Crystals that contain tin: density, Poisson's ratio and elastic constant C11

The table lists density, Poisson's ratio and elastic constant C11 for 7 crystals that contain tin, calculated with PET-OMat-S in UPET.

| crystal | density (g/cm³) | Poisson's ratio | C11 (GPa) |
|---|---|---|---|
| MnZnSn2O6 (R3) | 6.143 | 0.352 | 253.15 |
| Si3GeSnC3 (P3m1) | 4.542 | 0.277 | 219.67 |
| Co2CuAuSn2 (P-3m1) | 11.036 | 0.411 | 206.41 |
| VNi2Sn (Heusler) | 8.652 | 0.442 | 153.99 |
| Na2BeSnS4 (I-4) | 2.710 | 0.308 | 72.09 |
| HgSnSe2 (R-3m) | 7.610 | 0.440 | 68.67 |
| CsRbSnCl6 (F-43m) | 3.056 | 0.274 | 13.74 |

Among these crystals, Co2CuAuSn2 has the highest density, 11.036 g/cm³, and Na2BeSnS4 has the lowest, 2.710 g/cm³. In most pairs of crystals, the one with the higher density also has the higher Poisson's ratio. The tendency does not hold for Si3GeSnC3 and Na2BeSnS4. Although the density of Si3GeSnC3 is higher (4.542 g/cm³ compared with 2.710 g/cm³), its Poisson's ratio of 0.277 is lower than the 0.308 of Na2BeSnS4.